Calculated density and volume per atom across crystals that contain carbon

We calculated the density and volume per atom of 12 crystals that contain carbon. The method was MACE-MPA-0, and the program was MACE. The results fill the table below. One column needs no calculation. The mean atomic mass comes straight from the formula.

```
crystal       structure  density (g/cm³)  mean atomic mass (u)  volume per atom (Å³)
TaNb2CN2           Amm2            10.09                  67.8                11.163
Zr3CN2           I4/mmm             6.97                  52.3                12.452
Ru2CO             P-6m2             9.44                  57.5                10.119
ZrC            P6_3/mmc             5.65                  51.6                15.170
TiTaSi2C4          P3m1             5.69                  41.6                12.138
ZrHfTa2NbC5        Imm2            11.02                  78.5                11.819
ZrHf2C3          P2_1/m            10.48                  80.7                12.793
SiGe2C              R3m             4.82                  46.3                15.959
La4Zn8As3PC4       I4mm             6.07                  69.1                18.919
Hf2NbAl3C6           C2             7.37                  50.2                11.318
ZrTa2C3            Pmmn            11.54                  81.5                11.729
Ge2Pb5C3           P3m1             8.63                 121.7                23.427
```

Crystals with a higher mean atomic mass mostly have a higher density as well. The rule is not strict, though. Ge2Pb5C3 and ZrHfTa2NbC5 go against the trend. The mean atomic mass is 121.7 u for Ge2Pb5C3 and 78.5 u for ZrHfTa2NbC5. But the density is 8.63 g/cm³ for Ge2Pb5C3 and 11.02 g/cm³ for ZrHfTa2NbC5, so it is lower for Ge2Pb5C3. In Ge2Pb5C3, the atoms are heavier than in ZrHfTa2NbC5. On that basis alone, Ge2Pb5C3 would be the denser material. But its atoms spread out over 23.427 Å³ each, against 11.819 Å³ in ZrHfTa2NbC5. So Ge2Pb5C3 is less dense. At the top for density stands ZrTa2C3, with 11.54 g/cm³. At the bottom stands SiGe2C, with 4.82 g/cm³. One caution applies. Some of these crystals exist only on paper, and calculations like these do not reveal which ones can be made.